### Data on point defects in crystals that contain scandium: maximum shift of a host atom, outward shift of the neighbours and defect formation energy

Calculations with SevenNet-0 in SevenNet 0.13.0 gave the maximum shift of a host atom, outward shift of the neighbours and defect formation energy listed here for 14 point defects in crystals that contain scandium.

| crystal | crystal structure | defect | max. shift of a host atom (Å) | mean outward shift of neighbours (Å) | defect formation energy (eV) |
|---|---|---|---|---|---|
| YScN2 | C2/m | Sc-on-Y antisite (site 2 of 2), cell of 24 atoms | 0.1 | -0.06 | -0.444 |
| YScAlN3 | P3m1 | Y-on-Sc antisite, cell of 24 atoms | 0.1 | 0.07 | 0.819 |
| NaScO2 | R-3m | O vacancy, cell of 27 atoms | 0.1 | 0.11 | 7.261 |
| ScInN2 | R-3m | N vacancy, cell of 27 atoms | 0.1 | 0.00 | 2.663 |
| ScGaIn2N4 | P3m1 | In-on-Ga antisite, cell of 32 atoms | 0.1 | 0.13 | 0.641 |
| ScN | rock salt | N vacancy, cell of 53 atoms | 0.1 | 0.15 | -0.792 |
| LuScB2O6 | R-3 | Lu vacancy, cell of 39 atoms | 0.2 | 0.16 | 13.975 |
| ScAlInN3 | P3m1 | Sc-on-Al antisite (site 2 of 2), cell of 36 atoms | 0.2 | 0.15 | -1.092 |
| Sc3AlC | Pm-3m | Al-on-C antisite, cell of 40 atoms | 0.2 | 0.18 | 4.602 |
| ScRu | R-3m | Sc-on-Ru antisite, +2% biaxial strain in the (111) plane, cell of 32 atoms | 0.2 | 0.19 | -0.283 |
| ScIr2 | cubic Laves | Sc vacancy, cell of 23 atoms | 0.3 | -0.05 | 1.797 |
| SrScIr4 | F-43m | Sr vacancy, cell of 23 atoms | 0.4 | -0.14 | 2.500 |
| Sc3AlIn3N7 | Cm | N vacancy (next to 2 Al, 3 In and 1 Sc), cell of 27 atoms | 0.5 | 0.03 | 2.059 |
| ScAs | rock salt | Sc-on-As antisite, cell of 32 atoms | 0.7 | 0.21 | 6.325 |

Sorting the crystals by outward shift of the neighbours reveals no clear pattern in the maximum shift of a host atom.

The energies listed are for neutral defects. The pure elements serve as the source and sink of exchanged atoms.